Below are calculated values of the transverse speed of sound, Poisson's ratio, maximum zone-centre phonon frequency without LO shift and elastic constant C12 for 15 crystals of space group I4mm, obtained with PET-OMat-S in UPET 0.3.1.

```
crystal     transverse speed of sound (km/s)  Poisson's ratio  max. phonon at Γ, no LO shift (cm⁻¹)  C12 (GPa)
TiCoNiSi6                              4.019            0.284                                 400.9      78.34
HfTaNbC3                               3.928            0.233                                 623.7     200.69
TiTaWC3                                3.889            0.266                                 690.3     236.75
TaNbWC3                                3.700            0.269                                 641.6     256.15
CaFe2AsP                               3.342            0.199                                 400.3      62.99
VAlMo                                  3.198            0.322                                 349.7     142.23
NiIrRu                                 3.162            0.264                                 250.9     124.22
Al2NiAgRu                              2.993            0.291                                 334.8     112.97
AlWMo                                  2.722            0.316                                 326.2     155.71
InFeMo                                 2.543            0.304                                 253.8      93.50
Al4CoNiPt2                             2.259            0.362                                 341.1      81.71
Ni6SbSe2                               2.187            0.349                                 283.8      89.44
LaGa3Rh                                1.773            0.364                                 230.8      45.37
LaRhSn3                                1.646            0.370                                 223.0      55.52
Cu2AgAuSn2                             1.613            0.354                                 167.5      57.48
```

On the whole, crystals with a higher transverse speed of sound also tend to have a higher maximum zone-centre phonon frequency without LO shift, although the trend is not without exceptions. A counterexample is NiIrRu, whose transverse speed of sound (3.162 km/s) is higher than that of Al4CoNiPt2 (2.259 km/s) but whose maximum zone-centre phonon frequency without LO shift (250.9 cm⁻¹) is lower than the value for Al4CoNiPt2 (341.1 cm⁻¹). The same holds for TiCoNiSi6 relative to TiTaWC3, where the transverse speed of sound is higher for TiCoNiSi6 (4.019 km/s versus 3.889 km/s) while the maximum zone-centre phonon frequency without LO shift is lower for TiCoNiSi6, at 400.9 cm⁻¹ against 690.3 cm⁻¹. Averaged over the 3 crystals that contain carbon, the maximum zone-centre phonon frequency without LO shift is 651.9 cm⁻¹, whereas the remaining crystals average 296.9 cm⁻¹. Of all the crystals listed, TiTaWC3 has the highest maximum zone-centre phonon frequency without LO shift (690.3 cm⁻¹) and Cu2AgAuSn2 the lowest (167.5 cm⁻¹).